**Computed band gap and Young's modulus across crystals of space group P4/mmm**

For 9 crystals of space group P4/mmm, the band gap and Young's modulus were calculated with LDA using Quantum ESPRESSO, and the table gives the results.

```
crystal  band gap (eV)  Young's modulus (GPa)
Ta2PtW           0.000                 239.47
Ba2TeSe          1.435                  54.20
Nb2CN            0.000                 498.97
SrCaS2           2.052                  99.53
MgCdO2           0.373                 193.87
BaScO2F          3.108                 211.82
ScGaN2           0.000                 365.13
PtWMo2           0.000                 354.16
Ti2PtW           0.000                 240.38
```

As the band gap increases, the Young's modulus mostly decreases. BaScO2F and Ba2TeSe run against this tendency: BaScO2F has the larger band gap (3.108 eV against 1.435 eV), yet its Young's modulus is higher, 211.82 GPa against 54.20 GPa.

Calculations with LDA usually underestimate band gaps relative to measurement.